## Computed values of density and volume per atom for crystals of two elements

Listed in the table are the density and volume per atom of 16 crystals of two elements, computed with BLYP+D3(BJ) using the VASP code. Do not mistake the mean atomic mass for a computed property, because it comes straight from the formula of each crystal.

| crystal | structure | density (g/cm³) | mean atomic mass (u) | volume per atom (Å³) |
|---|---|---|---|---|
| BN | Fmm2 | 2.36 | 12 | 8.74 |
| SnO2 | rutile | 6.66 | 50 | 12.53 |
| BiTe | R-3m | 8.54 | 168 | 32.72 |
| CuO | C2/c | 6.00 | 40 | 11.00 |
| Tc3Mo | Cu3Au type | 11.01 | 97 | 14.59 |
| Ag3Au | Cu3Au type | 12.54 | 130 | 17.24 |
| WC | Cmmm | 13.91 | 98 | 11.69 |
| TiO2 | I4_1/amd | 3.84 | 27 | 11.51 |
| Al2O3 | P-3m1 | 3.02 | 20 | 11.21 |
| Ta2C | CdI2 type | 15.18 | 125 | 13.63 |
| ScAl3 | Cu3Au type | 3.24 | 31 | 16.14 |
| W2C | CdI2 type | 16.84 | 127 | 12.48 |
| CuO | NiAs type | 6.93 | 40 | 9.53 |
| ScF3 | ReO3 type | 2.52 | 25 | 16.77 |
| LiF | CsCl type | 2.83 | 13 | 7.62 |
| HgTe | Cmcm | 9.47 | 164 | 28.77 |

Crystals with a higher mean atomic mass tend to have a larger volume per atom as well, although the trend is not strict. Look at WC and ScF3 to see that the rule is not strict: WC has a higher mean atomic mass (98 u against 25 u), but a smaller volume per atom (11.69 Å³ against 16.77 Å³). Of all the crystals in the table, BiTe has the largest volume per atom, at 32.72 Å³, and LiF the smallest volume per atom, at 7.62 Å³.